Calculations with RPBE in SIESTA 5.4.2 gave the band gap and volume per atom of 10 crystals that contain chlorine, which the table reports. Unlike the other columns, the mean atomic mass comes directly from the formula.

| crystal | structure | mean atomic mass (u) | band gap (eV) | volume per atom (Å³) |
|---|---|---|---|---|
| LuClO | P4/nmm | 75.47 | 4.716 | 20.3 |
| CaPdCl6 | R-3 | 44.90 | 0.974 | 26.1 |
| LiNiClO6 | P312 | 21.90 | 0.952 | 10.5 |
| CsHgCl3 | cubic perovskite | 87.97 | 0.000 | 31.9 |
| Cs2PbCl6 | Fm-3m | 76.19 | 1.084 | 36.4 |
| LaClO | P4/nmm | 63.45 | 4.268 | 20.6 |
| BaPbCl2F2 | R-3m | 75.57 | 3.566 | 28.5 |
| Ba2Cl2O | Cmmm | 72.31 | 3.095 | 30.1 |
| LiPdClO6 | P312 | 27.20 | 1.127 | 11.4 |
| Rb2PtCl6 | Fm-3m | 64.30 | 1.858 | 30.7 |

In most cases, a higher mean atomic mass goes with a larger volume per atom. LuClO and CaPdCl6 depart from this tendency. The mean atomic mass of LuClO is higher (75.47 u against 44.90 u), but its volume per atom is smaller (20.3 Å³ against 26.1 Å³). BaPbCl2F2 and Rb2PtCl6 form another exception. Of the two, BaPbCl2F2 has the higher mean atomic mass, 75.57 u against 64.30 u, but its volume per atom of 28.5 Å³ is smaller than the 30.7 Å³ of Rb2PtCl6. The 5 crystals that contain oxygen have a mean volume per atom of 18.6 Å³, the others a mean of 30.7 Å³. The volume per atom is largest for Cs2PbCl6, at 36.4 Å³, and smallest for LiNiClO6, at 10.5 Å³. LuClO and Cs2PbCl6 have nearly the same mean atomic mass (75.47 u and 76.19 u) but clearly different volumes per atom (20.3 Å³ and 36.4 Å³).